Calculations with PBE, carried out in SIESTA, gave the band gaps of 6 crystals of space group P4/n shown in the table. All crystal structures had been relaxed with PBEsol before these calculations. The mean atomic mass was not calculated but followed directly from the formula of each crystal.

```
crystal     mean atomic mass (u)  band gap (eV)
LaScAlBiO6                    52            2.6
WMoO6                         47            0.7
RbInH8N4                      19            2.6
RbGaH8N4                      16            3.3
RbScH8N4                      14            3.2
RbAlH8N4                      13            3.4
```

The band gap ranged from 0.7 eV for WMoO6 to 3.4 eV for RbAlH8N4. When the crystals were compared pairwise, the one with the higher mean atomic mass usually had the smaller band gap. The trend was broken by LaScAlBiO6 and WMoO6: although the mean atomic mass was higher for LaScAlBiO6 (52 u) than for WMoO6 (47 u), the band gap of LaScAlBiO6 was larger, at 2.6 eV against 0.7 eV. Moving down the group gave a continuous decrease in the band gap (RbAlH8N4 3.4 eV, RbGaH8N4 3.3 eV, RbInH8N4 2.6 eV).